Crystals of space group R3m that contain oxygen: mean nearest-neighbour distance, minimum optical phonon frequency and effective hole mass

For 9 crystals of space group R3m that contain oxygen, mean nearest-neighbour distance, minimum optical phonon frequency and effective hole mass were calculated with r2SCAN using the unnamed code. The results are listed below.

| crystal | mean nearest-neighbour distance (Å) | min. optical phonon at Γ (cm⁻¹) | hole mass (mₑ) |
|---|---|---|---|
| GaInCdO4 | 2.036 | 66.4 | 1.4 |
| BaCaTi2O6 | 2.018 | -117.0 | 1.3 |
| GaInGeO4 | 2.002 | 49.3 | 4.5 |
| AlInCdO4 | 1.993 | 71.0 | 2.7 |
| BaMgTi2O6 | 1.957 | -169.6 | 1.4 |
| Zn3AlInO6 | 1.950 | 55.0 | 1.2 |
| ZnAl3GaCdO8 | 1.941 | 153.1 | 1.1 |
| MgAlInO4 | 1.939 | 124.2 | 2.5 |
| VGa3O7 | 1.795 | 37.0 | 2.0 |

No clear link between mean nearest-neighbour distance and effective hole mass appears in these data. A negative value in the phonon column marks an imaginary frequency. This means the structure does not hold in this form.